Gap between filled and empty levels, change in volume per atom and distance to the site's neighbours in a set of lanthanum-doped crystals

Using r2SCAN+D3(BJ)-ATM in the unnamed code, the gap between filled and empty levels, change in volume per atom and distance to the site's neighbours were calculated for 6 lanthanum-doped crystals, and these values make up the table below.

```
crystal	crystal structure	defect	gap between filled and empty levels (eV)	change in volume (%)	mean distance to neighbours (Å)
CaClF	P6_3/mmc	La-doped, cell of 24 atoms	0.000	2.18	2.39
ThPtSn	half-Heusler	La-doped, cell of 24 atoms	0.000	0.21	3.02
YS2	C2/m	La-doped, cell of 24 atoms	2.179	2.00	2.90
ScTaO4	Pnc2	La-doped, cell of 24 atoms	3.974	4.89	2.36
ZrO2	rutile	La-doped, cell of 24 atoms	0.000	4.58	2.34
HfNb3O6	R-3	La-doped, cell of 40 atoms	0.157	2.74	2.34
```

The change in volume per atom ranges from 0.21 % for La-doped ThPtSn, which has the smallest change in volume per atom, up to 4.89 % for La-doped ScTaO4, which has the largest change in volume per atom. The change in volume per atom and the distance to the site's neighbours appear to be inversely linked, since a larger change in volume per atom generally comes with a smaller distance to the site's neighbours in this set. La-doped ScTaO4 does not follow this trend, however: its change in volume per atom is larger than that of La-doped HfNb3O6 (4.89 % against 2.74 %), yet its distance to the site's neighbours, 2.36 Å, is larger than the 2.34 Å of La-doped HfNb3O6. The 3 crystals that contain oxygen have a mean change in volume per atom of 4.07 %, compared with 1.46 % for the rest.